The volume per atom, elastic constant C12, shear modulus and Debye temperature listed here for 9 crystals of two elements are calculated values. We obtained them with PET-OMat-S in UPET.

| crystal | volume per atom (Å³) | C12 (GPa) | shear modulus (GPa) | elastic Debye temperature (K) |
|---|---|---|---|---|
| InPt (CsCl type) | 18.276 | 122 | 26 | 175.56 |
| Th5Sn3 (P6_3/mcm) | 31.269 | 74 | 32 | 187.07 |
| GeSe (rock salt) | 22.792 | 4 | 32 | 278.58 |
| Mn3Co (P4/mmm) | 11.902 | 55 | 61 | 407.12 |
| Nb4Sn3 (I4/mmm) | 19.917 | 112 | 63 | 329.49 |
| AlNi3 (Cu3Au type) | 11.229 | 155 | 84 | 496.75 |
| Ni8W (I4/mmm) | 11.245 | 96 | 93 | 437.31 |
| PtP2 (Pa-3) | 15.813 | 58 | 120 | 478.51 |
| TaN (P-62m) | 11.559 | 216 | 179 | 523.53 |

Of the crystals listed, TaN has the highest Debye temperature (523.53 K) and InPt the lowest (175.56 K). Across the table, a higher shear modulus tends to go with a higher Debye temperature. Compare Nb4Sn3 with Mn3Co. Although Nb4Sn3 has the higher shear modulus (63 GPa, against 61 GPa), its Debye temperature of 329.49 K is lower than the 407.12 K of Mn3Co.